The data set covers 14 point defects in crystals that contain tin. For each of them it gives the defect formation energy and gap between filled and empty levels, calculated with PBE using CP2K.

```
crystal      crystal structure                                                    defect  defect formation energy (eV)  gap between filled and empty levels (eV)
Si7Ge8Sn                    Pm                Ge vacancy (site 5 of 8), cell of 31 atoms                         2.278                                      0.00
Ge2Sn4Te5Se               P3m1         Ge-on-Te antisite (site 1 of 5), cell of 36 atoms                         1.498                                      0.00
Si3SnC4                  P-43m                         Sn interstitial, cell of 33 atoms                        10.046                                      0.00
Si3Ge4Sn                  Pmm2               Ge vacancy (next to 4 Si), cell of 31 atoms                         3.585                                      0.00
Si10GeSn                    Cm                         Li interstitial, cell of 25 atoms                         0.418                                      0.00
Si5Ge4Sn3                 P3m1                Si vacancy (site 2 of 5), cell of 35 atoms                         0.941                                      0.00
HfTiSn2S8                 C2/m                       Hf-on-Sn antisite, cell of 24 atoms                        -4.087                                      0.04
Si2GeSn3                  P3m1                          O interstitial, cell of 25 atoms                        -2.014                                      0.13
SnSb2Te2S2                   –  S-on-Te antisite (next to 3 Sb), sheet, cell of 28 atoms                        -0.147                                      0.38
Si2SnC3                     Cm          C-on-Si antisite (site 3 of 4), cell of 24 atoms                         4.975                                      0.54
Hf2SiSnO8                I-4m2                Hf vacancy (8-fold site), cell of 23 atoms                        17.435                                      0.85
MgCdSn2O6                   R3                          O interstitial, cell of 41 atoms                         1.924                                      1.24
SnSiO4                    Cmmm                 O vacancy (4-fold site), cell of 23 atoms                         2.943                                      2.07
Hf3SnO8                  P-43m                 O vacancy (3-fold site), cell of 23 atoms                         4.107                                      2.42
```

Of all entries, the Hf vacancy in Hf2SiSnO8 has the highest defect formation energy (17.435 eV) and the Hf-on-Sn antisite in HfTiSn2S8 the lowest (-4.087 eV). In this table, gap between filled and empty levels and defect formation energy show no clear relation. The defects are neutral, and their energies are for atoms exchanged with the pure elements.